The table lists the change in volume per atom and density of states near the Fermi level of 8 point defects in crystals that contain nickel, calculated with PBEsol in Quantum ESPRESSO.

| crystal | crystal structure | defect | change in volume (%) | DOS within 0.4 eV of the Fermi level (states/eV per atom) |
|---|---|---|---|---|
| Co2NiPt | P3m1 | 25% Fe | -2.7 | 0.929 |
| LaFeNi4 | P-6m2 | 12.5% Co | 0.0 | 1.135 |
| Al3Ni2Pt | Cmmm | 16.7% Ga | 0.2 | 0.382 |
| Ti5NiPd2Si8 | Pm | 20% Ta | 0.6 | 0.488 |
| MnFeNi5Pt | P4/mmm | 20% Li | 0.8 | 0.730 |
| NiSi2 | Immm | In-doped, +2% biaxial strain in the (110) plane, cell of 24 atoms | 1.6 | 0.280 |
| NiMoP | P-62m | 16.7% As | 1.7 | 0.668 |
| Co3NiSi8 | Pm-3m | 12.5% As | 2.7 | 0.253 |

A higher density of states near the Fermi level generally goes with a smaller change in volume per atom. An exception: MnFeNi5Pt with 20% Li, with a higher density of states near the Fermi level than Al3Ni2Pt with 16.7% Ga (0.730 states/eV per atom against 0.382 states/eV per atom), has a change in volume per atom of 0.8 %, which is larger than the 0.2 % of Al3Ni2Pt with 16.7% Ga.